Band gap and effective hole mass for a set of crystals of space group C2/m

For 7 crystals of space group C2/m, the table shows the band gap and effective hole mass. These were obtained from PBE calculations in VASP. The geometry of each crystal was relaxed beforehand, using PBEsol. The mean atomic mass depends only on the formula, not on the calculations. The band gaps here come from PBE. Such values are usually smaller than measured ones. A calculated crystal is not necessarily one that can be made. These calculations do not decide this. Some of the crystals here are known only on paper.

| crystal | band gap (eV) | mean atomic mass (u) | hole mass (mₑ) |
|---|---|---|---|
| YSc3Al2N6 | 0.5 | 30.1 | 0.4 |
| Sc4GaN5 | 0.4 | 32.0 | 0.4 |
| Sr2MgB2Se6 | 1.0 | 63.2 | 0.5 |
| Y2InN3 | 1.6 | 55.8 | 0.9 |
| Li2AlGaO4 | 4.8 | 21.8 | 1.2 |
| Rb2GeSe3 | 1.5 | 80.1 | 1.6 |
| MgV2O6 | 2.5 | 24.7 | 3.5 |

If only the 3 crystals that contain nitrogen are counted, the mean effective hole mass is 0.6 mₑ. The other crystals give a mean of 1.7 mₑ. The effective hole mass and the band gap tend to rise together. Where the effective hole mass is larger, the band gap is mostly larger too. Compare Rb2GeSe3 with Y2InN3. The effective hole mass is larger for Rb2GeSe3 (1.6 mₑ) than for Y2InN3 (0.9 mₑ). Still, the band gap of Rb2GeSe3 is smaller, at 1.5 eV against 1.6 eV.